## Crystals of space group Cm: minimum direct gap and effective electron mass

The table below lists the minimum direct gap and effective electron mass of 9 crystals of space group Cm, and every value in it was calculated with rVV10 in VASP.

```
crystal     minimum direct gap (eV)  electron mass (mₑ)
V2MoO8                         1.29                1.30
Sc4Te5Se                       0.41                0.65
WTeSe                          0.88                0.60
AlB2AsN2                       1.41                0.48
ScBiSb2Te6                     0.56                0.35
AlGa2BN4                       1.80                0.30
Ge7SnTe8                       0.54                0.26
AlGa3P4                        1.49                0.12
AlIn3P4                        0.74                0.07
```

For these crystals, the effective electron mass varies without any clear link to the minimum direct gap. The mean effective electron mass is 0.24 mₑ for the 4 crystals that contain aluminium and 0.63 mₑ for the crystals that remain.